# Calculated density and maximum zone-centre phonon frequency without LO shift for crystals that contain hafnium

We calculated the density and maximum zone-centre phonon frequency without LO shift of 11 crystals that contain hafnium with SevenNet-l3i5+D3(BJ), using SevenNet. The table shows the results. The mean atomic mass is taken from the formula, so it is not an output of the calculations.

```
crystal             mean atomic mass (u)  density (g/cm³)  max. phonon at Γ, no LO shift (cm⁻¹)
HfTiSi2N4O2 (P1)                      37              4.6                                   956
HfSi2PbN4O2 (P1)                      53              6.2                                   956
HfSi5C6 (P3m1)                        33              4.9                                   878
HfMoO5 (Pmn2_1)                       51              5.8                                   864
SrCaHf2O6 (P4/mmm)                    58              7.0                                   848
Sc2HfGeO7 (Cmc2_1)                    41              5.8                                   796
ZrHfO4 (Cmmm)                         56              7.2                                   775
ZrHfS4 (P-3m1)                        66              5.0                                   369
Hf4SeS7 (P3m1)                        85              6.4                                   353
HfTiBr8 (P2)                          87              4.7                                   324
Zr2HfSe6 (C2/m)                       93              6.2                                   256
```

Crystals with a higher mean atomic mass mostly have a lower maximum zone-centre phonon frequency without LO shift. An exception is HfSi2PbN4O2, whose mean atomic mass of 53 u is higher than that of Sc2HfGeO7 (41 u), while its maximum zone-centre phonon frequency without LO shift, 956 cm⁻¹, is higher than that of Sc2HfGeO7, 796 cm⁻¹. The 6 crystals that contain oxygen have a mean maximum zone-centre phonon frequency without LO shift of 866 cm⁻¹, while the others have one of 436 cm⁻¹.